The following table gives the minimum optical phonon frequency, volume per atom and density for 7 crystals that contain arsenic. Every entry is the result of a PET-OMAD-S+D3(BJ) calculation performed with UPET.

| crystal | structure | min. optical phonon at Γ (cm⁻¹) | volume per atom (Å³) | density (g/cm³) |
|---|---|---|---|---|
| Al2GaSb2As | I-4m2 | 53.7 | 25.883 | 4.7 |
| Ga2InAs3 | P3m1 | 37.5 | 23.790 | 5.6 |
| Al2In4B2Sb3As5 | C2 | 39.8 | 23.919 | 5.5 |
| Al5AsP4 | I-4 | 126.5 | 20.378 | 2.7 |
| CdSiAs2 | I-42d | 38.7 | 23.001 | 5.2 |
| GaBAs2 | P-4m2 | 102.0 | 17.328 | 5.5 |
| Al2GaSbAs2 | I-4m2 | 63.0 | 24.068 | 4.5 |

The minimum optical phonon frequency ranges from 37.5 cm⁻¹ for Ga2InAs3 to 126.5 cm⁻¹ for Al5AsP4. Looking down the table, I see that the crystals with a higher density mostly show a lower minimum optical phonon frequency. I note an exception in GaBAs2 and Al2GaSb2As. Although GaBAs2 has a higher density (5.5 g/cm³) than Al2GaSb2As (4.7 g/cm³), its minimum optical phonon frequency of 102.0 cm⁻¹ is higher than the 53.7 cm⁻¹ found for Al2GaSb2As. Ga2InAs3 and GaBAs2 have nearly the same density, 5.6 g/cm³ and 5.5 g/cm³, but clearly different minimum optical phonon frequencies: 37.5 cm⁻¹ and 102.0 cm⁻¹.